### Density, volume per atom and formation energy for crystals of space group C222

The table lists density, volume per atom and formation energy for 13 crystals of space group C222, calculated with PBE in VASP. Mean atomic mass is fixed by the formula and is not a calculated quantity.

| crystal | density (g/cm³) | volume per atom (Å³) | formation energy (eV/atom) | mean atomic mass (u) |
|---|---|---|---|---|
| ZrGe2O6 | 3.102 | 19.78 | −2.1398 | 36.9 |
| Ti2VMoSi8 | 4.741 | 13.64 | −0.5048 | 38.9 |
| Ti2NbMoSi8 | 4.981 | 14.15 | −0.5287 | 42.4 |
| ZrHf2NbO8 | 6.584 | 14.06 | −3.2363 | 55.8 |
| ZrTaNb2Si8 | 6.228 | 15.17 | −0.5147 | 56.9 |
| Ta2VSi6 | 7.603 | 14.11 | −0.4604 | 64.6 |
| Sn2Se6C | 3.800 | 35.11 | 0.2409 | 80.4 |
| ZnCdHg8S10 | 6.676 | 26.15 | −0.2374 | 105.2 |
| In8CuAg3 | 7.976 | 22.65 | −0.0178 | 108.8 |
| Sn2Te6C | 4.178 | 44.82 | 0.4259 | 112.8 |
| ZnCd3HgTe4Se | 5.895 | 33.59 | −0.4213 | 119.3 |
| AuPdSb8 | 7.979 | 26.59 | 0.0183 | 127.7 |
| AuPdPb8 | 11.055 | 29.46 | −0.0772 | 196.1 |

The highest formation energy belongs to Sn2Te6C, at 0.4259 eV/atom. The lowest belongs to ZrHf2NbO8, at −3.2363 eV/atom. The table shows a tendency toward a higher formation energy in crystals with a larger volume per atom. One exception: ZrGe2O6, with volume per atom 19.78 Å³, has a formation energy of −2.1398 eV/atom, while Ti2VMoSi8, with volume per atom 13.64 Å³, has −0.5048 eV/atom. So ZrGe2O6 has the larger volume per atom but its formation energy is lower.

Calculations of this kind do not determine which crystals can be made. Some of those listed exist only on paper.